The table below lists mean nearest-neighbour distance, surface energy and band gap for 10 films that contain potassium, all calculated with PBE in GPAW 26.7.0.

<table>
<tr><th>crystal</th><th>crystal structure</th><th>film</th><th>mean nearest-neighbour distance (Å)</th><th>surface energy (J/m²)</th><th>band gap (eV)</th></tr>
<tr><td>KMnS2(001)</td><td>C2/c</td><td>7.3 Å</td><td>2.46</td><td>0.54</td><td>0.0</td></tr>
<tr><td>KYS2(11-20)</td><td>R-3m</td><td>4.0 Å</td><td>2.74</td><td>0.49</td><td>3.0</td></tr>
<tr><td>KZn2Ga2(100)</td><td>P4/nmm</td><td>6.7 Å</td><td>2.75</td><td>0.46</td><td>0.0</td></tr>
<tr><td>KTiS2(11-20)</td><td>R-3m</td><td>7.3 Å</td><td>2.57</td><td>0.29</td><td>0.0</td></tr>
<tr><td>KNaTe(001)</td><td>Pnma</td><td>9.4 Å</td><td>3.17</td><td>0.26</td><td>1.8</td></tr>
<tr><td>KCl(110)</td><td>rock salt</td><td>9.0 Å</td><td>3.08</td><td>0.25</td><td>4.3</td></tr>
<tr><td>K2TiF6(10-10)</td><td>P-3m1</td><td>10.1 Å</td><td>2.08</td><td>0.17</td><td>4.8</td></tr>
<tr><td>KCdCl3(010)</td><td>Pnma</td><td>6.1 Å</td><td>2.62</td><td>0.14</td><td>3.6</td></tr>
<tr><td>K2PbPCl(100)</td><td>Cmmm</td><td>13.1 Å</td><td>3.02</td><td>0.02</td><td>0.0</td></tr>
<tr><td>K2Ge2CS(11-20)</td><td>P3m1</td><td>5.2 Å</td><td>2.39</td><td>-0.15</td><td>0.0</td></tr>
</table>

In this set, the surface energy does not follow the band gap in any recognizable way.